### Table of defect formation energy and maximum shift of a host atom for point defects in crystals that contain lithium

This table holds calculated defect formation energy and maximum shift of a host atom for 12 point defects in crystals that contain lithium. The method is PBE, and the program is VASP.

```
crystal,crystal structure,defect,defect formation energy (eV),max. shift of a host atom (Å)
NaLiCu2O4,P-1,"Cu vacancy (site 1 of 2), cell of 23 atoms",4.576,1.10
Li2HgI4,P-42m,"I vacancy, cell of 27 atoms",1.875,0.75
Li4IN,R-3m,"H interstitial, cell of 25 atoms",0.539,0.89
Sr2LiCoN2,P4_2/mnm,"N vacancy, cell of 23 atoms",2.781,0.17
LiFeP,P4/nmm,"O interstitial, cell of 25 atoms",0.164,0.94
Li2VAlO4,P2/m,"V vacancy, cell of 31 atoms",2.181,0.19
Li2ICl,R-3m,"I-on-Cl antisite, cell of 28 atoms",1.072,0.19
LiPd2Sn,Heusler,"Sn-on-Li antisite, cell of 32 atoms",1.353,0.10
Li2CuO2,Immm,"Li interstitial, cell of 26 atoms",-0.291,0.26
LiAlW2O8,P2,"W interstitial, cell of 25 atoms",2.959,2.74
Li3PSe2S2,Fmm2,"S-on-Se antisite, cell of 32 atoms",-0.337,0.14
LiCrO2,C2/m,"Cr-on-Li antisite, cell of 32 atoms",4.249,0.09
```

Sorting by maximum shift of a host atom does not bring the defect formation energy into any clear order. The maximum shift of a host atom ranges from 0.09 Å for the Cr-on-Li antisite in LiCrO2 up to 2.74 Å for the W interstitial in LiAlW2O8.